## Effective electron mass and band gap across crystals that contain tin

Below are effective electron mass and band gap of 6 crystals that contain tin. None of the values is measured. They were computed in GPAW with LDA. All crystal structures come from an earlier relaxation with PBE+D3(BJ). The formula determines the mean atomic mass. No calculation was involved.

```
crystal            electron mass (mₑ)  mean atomic mass (u)  band gap (eV)
SnPb3I8 (P-3m1)                 0.279                146.29            1.8
PtSnSeS3 (Pm)                   0.674                 81.49            0.4
PtSnS4 (C2/m)                   0.386                 73.67            0.5
GeSn3Se4S4 (P3m1)               0.429                 72.74            0.3
Sn5SeS9 (Cm)                    0.359                 64.07            0.9
GeSnS4 (P2/m)                   0.486                 53.26            0.7
```

The band gap spans from 0.3 eV for GeSn3Se4S4 to 1.8 eV for SnPb3I8. The band gap and the effective electron mass tend to move in opposite directions. Crystals with a larger band gap mostly have a smaller effective electron mass. Not every pair fits. For PtSnSeS3, the band gap is 0.4 eV, larger than the 0.3 eV of GeSn3Se4S4. Its effective electron mass of 0.674 mₑ is larger than the 0.429 mₑ of GeSn3Se4S4. Of the crystals listed, 3 contain selenium. On average, their band gap is 0.5 eV. For the others it is 1.0 eV.

Band gaps from LDA are typically too small compared with measurement.